Calculated volume per atom and density are given here for 18 crystals that contain sulfur. The method is PBEsol, and the program is CP2K 2026.2. The column of mean atomic mass needs no calculation. The formula fixes it.

```
crystal              volume per atom (Å³)  density (g/cm³)  mean atomic mass (u)
Sr2MgSO6 (Fm-3m)                    10.90            4.993                 32.76
ZnCuS2 (Pmc2_1)                     18.15            4.416                 48.26
TiSnS4 (Pc)                         19.48            4.188                 49.14
LaTiSO2 (P4/mmm)                    14.89            5.596                 50.17
NbInS4 (Cmmm)                       22.10            4.206                 55.99
ZrSnS4 (I-4m2)                      26.33            3.555                 56.36
YAgSO (I-4m2)                       17.56            5.789                 61.21
Nb2WSnS8 (C2/m)                     20.90            4.933                 62.07
W2MoS9 (Cmmm)                       27.32            3.810                 62.68
WTeS6 (P4/mmm)                      29.23            3.577                 62.98
GeBiSbS4 (I-4m2)                    24.04            5.247                 75.94
Al2Au2SeS3 (C2)                     20.97            6.168                 77.88
TlCu2S2 (I4/mmm)                    18.61            7.060                 79.12
BaPtS3 (P6_3/mmc)                   23.42            6.078                 85.72
TiSn3Te4S4 (C2/m)                   27.58            5.232                 86.89
AuSbS2 (P3m1)                       25.53            6.225                 95.71
Sb4Te3Se2S (Cm)                     28.52            6.171                105.98
CdPb3Se2S2 (I4/mmm)                 26.55            7.476                119.51
```

The volume per atom is largest for WTeS6 (29.23 Å³). It is smallest for Sr2MgSO6 (10.90 Å³). Where the mean atomic mass is higher, the volume per atom is usually larger too. One exception is TlCu2S2. Its mean atomic mass of 79.12 u exceeds the 56.36 u of ZrSnS4. Its volume per atom, 18.61 Å³, is nevertheless smaller than the 26.33 Å³ of ZrSnS4. In the table, 3 crystals contain oxygen. Their mean volume per atom is 14.45 Å³, against 23.92 Å³ for the rest.